The table lists the minimum optical phonon frequency and formation energy of 9 crystals of space group P3m1, which we calculate with SevenNet-0 in SevenNet 0.13.0. We take the mean atomic mass from the formula, not from the calculations.

| crystal | mean atomic mass (u) | min. optical phonon at Γ (cm⁻¹) | formation energy (eV/atom) |
|---|---|---|---|
| Zr4Hf2CO5 | 68 | −29 | −2.1263 |
| MgZn5Cd2S8 | 52 | 25 | −0.8206 |
| Zn3SnO4 | 47 | 28 | −1.3192 |
| Zn3HgSe2S2 | 77 | 30 | −0.5857 |
| CoNi2Pt2Si4 | 75 | 46 | −0.4146 |
| CoCuSbP | 69 | 49 | −0.1762 |
| Al6CoNiRu | 42 | 80 | −0.4275 |
| AlCoNi | 48 | 136 | −0.1800 |
| SiC | 20 | 163 | −0.2794 |

The minimum optical phonon frequency tends to rise with the formation energy: where the formation energy is higher, the minimum optical phonon frequency is mostly higher too. The tendency does not hold for CoCuSbP and SiC. Although CoCuSbP has the higher formation energy of the two, −0.1762 eV/atom against −0.2794 eV/atom, its minimum optical phonon frequency of 49 cm⁻¹ is lower than the 163 cm⁻¹ of SiC. The minimum optical phonon frequency is highest for SiC, at 163 cm⁻¹, and lowest for Zr4Hf2CO5, at −29 cm⁻¹.

In the phonon table, a negative frequency marks an imaginary mode. Such a mode shows that the structure is not stable in this form.